# Calculated density and lattice parameter a of crystals of space group P-31m

For 6 crystals of space group P-31m we calculated the density and lattice parameter a with PBEsol, running the unnamed code, and the results are summarised below. The mean atomic mass is not a calculated result but follows from the formula.

| crystal | density (g/cm³) | mean atomic mass (u) | a (Å) |
|---|---|---|---|
| W2C | 17.05 | 126.6 | 5.20 |
| Ta2N | 15.89 | 125.3 | 5.26 |
| Nb2N | 8.38 | 66.6 | 5.27 |
| HgSb2O6 | 7.50 | 60.0 | 5.31 |
| MoCl6 | 2.87 | 44.1 | 6.13 |
| V2N | 6.31 | 38.6 | 4.85 |

Crystals with a higher mean atomic mass tend to have a higher density as well. One exception is MoCl6, whose mean atomic mass of 44.1 u is higher than the 38.6 u of V2N, whilst its density, 2.87 g/cm³, is lower than 6.31 g/cm³. Although its atoms are heavier, MoCl6 is the less dense of the two. Its volume per atom is 25.52 Å³, against 10.16 Å³ for V2N. The density ranges from 2.87 g/cm³ for MoCl6 to 17.05 g/cm³ for W2C.